Crystals that contain iron, density of states near the Fermi level and volume per atom

For 14 crystals that contain iron I computed the density of states near the Fermi level and volume per atom using PBEsol as implemented in VASP. The values are collected below.

| crystal | DOS within 0.2 eV of the Fermi level (states/eV per atom) | volume per atom (Å³) |
|---|---|---|
| Mn4Fe3Pt (Pmmm) | 1.358 | 10.804 |
| TiFeO3 (Cmcm) | 0.418 | 9.510 |
| LuFe2B2C (I4/mmm) | 0.456 | 10.459 |
| Fe2CoIr (Cmmm) | 0.851 | 11.872 |
| Fe5Co2Pd2Pt (Amm2) | 0.769 | 12.505 |
| NbFeSn2O6 (P4/mmm) | 0.337 | 12.118 |
| Mn3Fe3Sn2 (P-6m2) | 0.784 | 13.183 |
| GaFe2Pt (F-43m) | 0.503 | 12.846 |
| MnFePdPt (Cmmm) | 0.979 | 13.776 |
| HfFeNiSi2 (Cccm) | 0.548 | 13.201 |
| NaLiFe2As2 (P4mm) | 0.557 | 16.067 |
| ZnCrFeNi (P4mm) | 1.385 | 12.129 |
| Fe3Co5 (Amm2) | 1.163 | 10.704 |
| Fe3Pt (R-3m) | 0.922 | 12.613 |

The highest density of states near the Fermi level here belongs to ZnCrFeNi, at 1.385 states/eV per atom. At the other end is NbFeSn2O6, with 0.337 states/eV per atom. Knowing the volume per atom of a crystal in this table tells me little about its density of states near the Fermi level. The volume per atom hardly differs between NbFeSn2O6 (12.118 Å³) and ZnCrFeNi (12.129 Å³), while the density of states near the Fermi level does, 0.337 states/eV per atom against 1.385 states/eV per atom. The 3 crystals that contain manganese have a mean density of states near the Fermi level of 1.040 states/eV per atom, the others one of 0.719 states/eV per atom.